# Density, lattice parameter a and formation energy for a set of crystals of the CdI2 type

Listed below are the density, lattice parameter a and formation energy of 6 crystals of the CdI2 type. None of the values is taken from experiment: each was calculated with PET-OMat-S, with UPET used for the runs.

```
crystal  density (g/cm³)  a (Å)  formation energy (eV/atom)
Nb2C                7.65   3.14                       -0.50
Fe2Pd               9.06   2.69                        0.07
PtRu2              15.24   2.73                        0.03
Nb2Ge               7.74   3.33                        0.00
Nb2Si               6.65   3.32                       -0.06
SrGe2               4.96   4.14                       -0.51
```

The lattice parameter a and the density are seen to move in opposite directions in most cases, so that crystals with a larger lattice parameter a tend to show a lower density. Exceptions do occur. For PtRu2, a lattice parameter a of 2.73 Å is found together with a density of 15.24 g/cm³, and for Fe2Pd, a lattice parameter a of 2.69 Å together with a density of 9.06 g/cm³. Thus PtRu2 has the larger lattice parameter a, but its density is higher. The series Nb2C 3.14 Å, Nb2Si 3.32 Å, Nb2Ge 3.33 Å may be considered. A single element is replaced by the next one down its group each time, and the lattice parameter a is found to increase at every step.